Formation energy, volume per atom and density of crystals of space group Pmm2 that contain silicon

Calculated values only: formation energy, volume per atom and density of 12 crystals of space group Pmm2 that contain silicon, obtained with VASP at the PBEsol level.

```
crystal,formation energy (eV/atom),volume per atom (Å³),density (g/cm³)
WSiO4,-2.245,9.79,7.8
LiInSi2O6,-2.292,10.27,4.4
Co8SiGe3,-0.238,10.90,9.1
HfSiC2,0.384,12.22,7.8
Ti3TaSi8,-0.599,14.08,5.4
HfTi3Si8,-0.665,14.43,5.2
NbW3Si4,-0.201,14.95,10.5
TiTaNb2Si4,-0.445,15.31,7.1
ZrTiSi2,-0.602,15.85,5.1
ZrHfMo2Si4,-0.391,16.08,7.4
HfTiSi2,-0.566,16.11,7.3
ZrHf2WSi4,-0.397,16.68,9.3
```

Broadly, where the formation energy is higher, the density is higher too. TiTaNb2Si4 and WSiO4 go against this: TiTaNb2Si4 has the higher formation energy (-0.445 eV/atom against -2.245 eV/atom), yet its density is lower, 7.1 g/cm³ against 7.8 g/cm³. Between LiInSi2O6 (-2.292 eV/atom) and HfSiC2 (0.384 eV/atom) lies the whole spread of formation energy in this table.